Here I have collected density of states near the Fermi level and work function for 9 films that contain palladium. All values were calculated with PBEsol, using CP2K 2026.2. These calculations start from structures relaxed earlier with r2SCAN.

\begin{tabular}{lrrrr}
\hline
crystal & crystal structure & film & DOS within 0.2 eV of the Fermi level (states/eV per atom) & work function (eV) \\
\hline
NiPdSiGe(100) & Pmn2\_1 & 10.0 Å & 0.3 & 4.7 \\
SrPdP(11-20) & P6\_3/mmc & 6.1 Å & 1.0 & 3.4 \\
PdTe(10-10) & NiAs type & 10.8 Å & 0.5 & 4.7 \\
NiPdGe2(010) & Pmc2\_1 & 18.0 Å & 0.4 & 4.3 \\
Pd5PtSi3(010) & Amm2 & 16.7 Å & 0.2 & 4.7 \\
PdIrGe2(010) & Pmc2\_1 & 6.2 Å & 0.3 & 4.5 \\
LaPd2Ge2(100) & I4/mmm & 6.5 Å & 0.9 & 3.8 \\
PdRuSiGe(100) & P2\_1 & 9.6 Å & 0.4 & 4.4 \\
NiPdSi2(010) & Pmmn & 6.6 Å & 0.3 & 4.8 \\
\hline
\end{tabular}

The work function is largest for NiPdSi2(010), with 4.8 eV, and smallest for SrPdP(11-20), with 3.4 eV. There is a tendency for the work function to go down as the density of states near the Fermi level goes up, with some exceptions. Compare PdTe(10-10) and PdIrGe2(010): density of states near the Fermi level 0.5 states/eV per atom and 0.3 states/eV per atom, work function 4.7 eV and 4.5 eV. Here the crystal with the higher density of states near the Fermi level has the larger work function, against the trend. Averaged over the 4 crystals that contain silicon, the work function is 4.7 eV. For the rest it is 4.1 eV.